Crystals that contain aluminium: calculated volume per atom and formation energy

The table lists the volume per atom and formation energy of 9 crystals that contain aluminium. All values were calculated with PBE in Quantum ESPRESSO 7.5.

```
crystal             volume per atom (Å³)  formation energy (eV/atom)
GaAlN2 (R-3m)                        9.1                       −0.57
YSc2AlN4 (R3m)                      11.5                       −1.57
TiAlN (I-4m2)                       12.0                       −0.75
Mn2Al2GaSi (P4mm)                   14.5                       −0.24
AlIn5N6 (P31m)                      15.0                       −0.13
NbAl6Mo (P-6m2)                     15.6                       −0.18
HfNbAlC (P-3m1)                     15.7                       −0.65
Al12W (Im-3)                        16.8                       −0.08
Al2Sb4As3P3 (P3m1)                  31.4                        0.00
```

Where the volume per atom is larger, the formation energy is usually higher as well. A counterexample is found in TiAlN and GaAlN2. With 12.0 Å³ against 9.1 Å³, TiAlN has the larger volume per atom. With −0.75 eV/atom against −0.57 eV/atom, its formation energy is still lower than that of GaAlN2.

HfNbAlC likewise breaks the pattern relative to Mn2Al2GaSi. It has the larger volume per atom of the two, 15.7 Å³ compared with 14.5 Å³. Its formation energy is nonetheless lower, −0.65 eV/atom compared with −0.24 eV/atom. The volume per atom ranges from 9.1 Å³ for GaAlN2 to 31.4 Å³ for Al2Sb4As3P3. A mean volume per atom of 11.9 Å³ is found for the 4 crystals that contain nitrogen. The other crystals give a mean of 18.8 Å³.

The densities here are likely slightly too low. PBE usually gives volumes a little larger than measured.